Calculations with LDA in GPAW 26.7.0 gave the ionisation energy, electron affinity and band gap of 10 sheets that contain iodine, which are listed in the table. Before these calculations, the structures were relaxed with PBE+D3(BJ).

```
crystal                   form  ionisation energy (eV)  electron affinity (eV)  band gap (eV)
LiInI2Br2             2 layers                   6.635                   5.183           1.45
NbIBrO                2 layers                   5.418                   4.764           0.65
NbI2O                 2 layers                   5.273                   4.670           0.60
TeI               single layer                   5.301                   4.668           0.63
BiSbI6            single layer                   6.451                   4.239           2.21
SnPb3I8           single layer                   6.231                   4.144           2.09
CdI2       parallel, I over Cd                   6.347                   4.108           2.24
YBiI6                 2 layers                   6.647                   3.795           2.85
PbI2              single layer                   6.289                   3.788           2.50
MgI2                  3 layers                   6.640                   3.016           3.62
```

The band gap mostly fell as the electron affinity rose across the table. An exception appeared between LiInI2Br2 and NbI2O. The electron affinity was 5.183 eV for LiInI2Br2 and 4.670 eV for NbI2O, but the band gap was 1.45 eV and 0.60 eV, so the band gap of LiInI2Br2 was larger.